Band gaps of crystals of space group R3m that contain selenium

Here are calculated band gaps for 9 crystals of space group R3m that contain selenium. The calculations were done with PBE in Elk 10.4.9. Before these calculations, the structures had been relaxed with PBEsol. The mean atomic mass is not a calculated result. It follows from the formula.

```
crystal,band gap (eV),mean atomic mass (u)
Mg2SeS,2.7,40
Na2Li2TeSe,2.2,44
Zn2SeS,1.5,60
GeSnSeS,0.2,76
NiCuTeSe,0.0,82
Cd2SeS,0.7,84
CdHgSeS,0.0,106
Hg2SeS,0.0,128
TlBiTeSe,0.2,155
```

Down the group, the band gap falls each time: Zn2SeS 1.5 eV, Cd2SeS 0.7 eV, Hg2SeS 0.0 eV. On the whole, band gap falls as mean atomic mass rises in this table, with some exceptions. One case against the trend: for TlBiTeSe the mean atomic mass is 155 u and the band gap is 0.2 eV, for NiCuTeSe the mean atomic mass is 82 u and the band gap is 0.0 eV. The higher mean atomic mass here comes with the larger band gap.